### Crystals that contain nickel: formation energy and density of states near the Fermi level

Each row is one of 7 crystals that contain nickel. The columns hold formation energy and density of states near the Fermi level. The values come from PBE calculations run in CP2K 2026.2.

```
crystal	structure	formation energy (eV/atom)	DOS within 0.2 eV of the Fermi level (states/eV per atom)
ZrHf2NiSi4	Pm	-0.5959	0.525
Ti5NiGeSn	Amm2	-0.3115	1.058
Al5Ni2	R-3m	-0.2618	0.423
Ti2Al5Ni	P2	-0.2357	0.632
TaNiSi4	F222	-0.0883	0.658
Mn4CoNi5	P4/mmm	-0.0737	0.817
NiCuAg4Ge2	Pmm2	0.1336	0.356
```

The formation energy ranges from -0.5959 eV/atom for ZrHf2NiSi4 to 0.1336 eV/atom for NiCuAg4Ge2. In this table, density of states near the Fermi level and formation energy show no clear relation.